Calculated density of states near the Fermi level, mean nearest-neighbour distance and density across crystals of three elements

Using LDA+SOC in VASP, we calculated the density of states near the Fermi level, mean nearest-neighbour distance and density of 10 crystals of three elements, and the results are listed below. The mean atomic mass is not a calculated result. It follows directly from the formula.

| crystal | structure | DOS within 0.2 eV of the Fermi level (states/eV per atom) | mean nearest-neighbour distance (Å) | density (g/cm³) | mean atomic mass (u) |
|---|---|---|---|---|---|
| VMoC2 | P-3m1 | 0.72 | 2.1133 | 7.42 | 43 |
| VWC2 | P-3m1 | 0.65 | 2.1205 | 11.12 | 65 |
| TaVC2 | P-3m1 | 0.56 | 2.1461 | 10.38 | 64 |
| BaNbO3 | cubic perovskite | 0.23 | 2.1895 | 6.99 | 56 |
| BaTaO3 | cubic perovskite | 0.22 | 2.1919 | 9.17 | 73 |
| BaScO3 | cubic perovskite | 1.07 | 2.2239 | 5.52 | 46 |
| ScInCu2 | Heusler | 0.35 | 2.7041 | 7.82 | 72 |
| HfInCu2 | Heusler | 0.32 | 2.7045 | 11.46 | 105 |
| TiTa2W | Heusler | 1.40 | 2.7656 | 15.13 | 148 |
| Ge2Sb2Te5 | P-3m1 | 0.14 | 2.9196 | 6.62 | 114 |

Of all entries, Ge2Sb2Te5 has the largest mean nearest-neighbour distance at 2.9196 Å, and VMoC2 has the smallest mean nearest-neighbour distance at 2.1133 Å. On the whole, mean atomic mass and mean nearest-neighbour distance go together here: where the mean atomic mass is higher, the mean nearest-neighbour distance is usually larger too. Exceptions exist. For VWC2, the mean atomic mass is 65 u and the mean nearest-neighbour distance 2.1205 Å, for BaScO3 they are 46 u and 2.2239 Å, so the mean atomic mass of VWC2 is higher while its mean nearest-neighbour distance is smaller.